**Indium interstitials: defect formation energy and maximum shift of a host atom**

The table lists defect formation energy and maximum shift of a host atom for 11 indium interstitials, calculated with r2SCAN in VASP.

```
crystal	crystal structure	defect	defect formation energy (eV)	max. shift of a host atom (Å)
InB4Sb4P	I-4	In interstitial, cell of 31 atoms	4.64	1.069
InN	wurtzite	In interstitial, cell of 37 atoms	6.27	1.048
InC	rock salt	In interstitial, cell of 33 atoms	3.46	0.563
AlIn2P3	P3m1	In interstitial, cell of 25 atoms	4.39	2.633
Ga3InSb4	P-4m2	In interstitial, cell of 33 atoms	2.00	2.609
AlInS3	P6_3/mmc	In interstitial, cell of 31 atoms	2.57	1.251
AlInAs2	R3m	In interstitial, cell of 29 atoms	3.81	0.374
InP	zinc blende	In interstitial, cell of 33 atoms	4.97	0.130
Ga3InAsP3	Cm	In interstitial, cell of 33 atoms	4.68	1.680
GaInN2	P3m1	In interstitial, cell of 37 atoms	7.53	0.790
In3SbP2	C222	In interstitial, cell of 25 atoms	2.69	0.391
```

Of all crystals here, the In interstitial in AlIn2P3 has the largest maximum shift of a host atom and the In interstitial in InP the smallest. In this table the defect formation energy and the maximum shift of a host atom show no clear relation.

Defect energies are for neutral defects, with atoms exchanged with the pure elements.